The following table brings together 8 crystals of space group Pnma, with density, mean nearest-neighbour distance, formation energy and band gap for each, as calculated with r2SCAN in the program VASP 6.6.1.

| crystal | density (g/cm³) | mean nearest-neighbour distance (Å) | formation energy (eV/atom) | band gap (eV) |
|---|---|---|---|---|
| TlPbCl3 | 5.80 | 2.95 | -1.31 | 3.294 |
| InPd2 | 10.93 | 2.74 | -0.56 | 0.000 |
| TlPbI3 | 6.29 | 3.28 | -0.91 | 2.689 |
| CsPbI3 | 5.13 | 3.34 | -1.35 | 2.880 |
| TlPbBr3 | 6.39 | 3.10 | -1.16 | 2.862 |
| ThPd | 11.49 | 2.99 | -0.79 | 0.000 |
| Nb2C | 7.79 | 2.18 | -0.64 | 0.000 |
| ZnAsS | 4.22 | 2.32 | -0.39 | 0.000 |

There is a general trend linking the two properties. Crystals whose band gap is larger mostly have a formation energy that is lower. Not every crystal follows suit. Although TlPbCl3 exceeds CsPbI3 in band gap, with 3.294 eV against 2.880 eV, its formation energy of -1.31 eV/atom is higher than that of CsPbI3, which is -1.35 eV/atom. Taken as a group, the 4 crystals that contain lead reach an average formation energy of -1.18 eV/atom, whereas the rest average -0.59 eV/atom. Of all the crystals listed, ZnAsS has the highest formation energy, namely -0.39 eV/atom, and CsPbI3 the lowest, namely -1.35 eV/atom.